# Lattice parameter a and density for crystals with the zinc-blende structure

The table lists lattice parameter a and density for 7 crystals with the zinc-blende structure, calculated with CHGNet 0.3.0 in the chgnet package. Mean atomic masses come from the formulas, not from the calculations.

```
crystal  a (Å)  mean atomic mass (u)  density (g/cm³)
YO        5.25                 52.45             4.82
GaP       5.50                 50.35             4.02
PtGe      5.65                133.86             9.88
TlF       6.22                111.69             6.18
TlCl      7.21                119.91             4.25
TlBr      7.54                142.14             4.41
TlI       7.80                165.64             4.64
```

Density ranges from 4.02 g/cm³ for GaP to 9.88 g/cm³ for PtGe. Here the density says little about the mean atomic mass. In the series TlF 6.18 g/cm³, TlCl 4.25 g/cm³, TlBr 4.41 g/cm³, TlI 4.64 g/cm³, one element moves down its group, but the density neither rises nor falls throughout.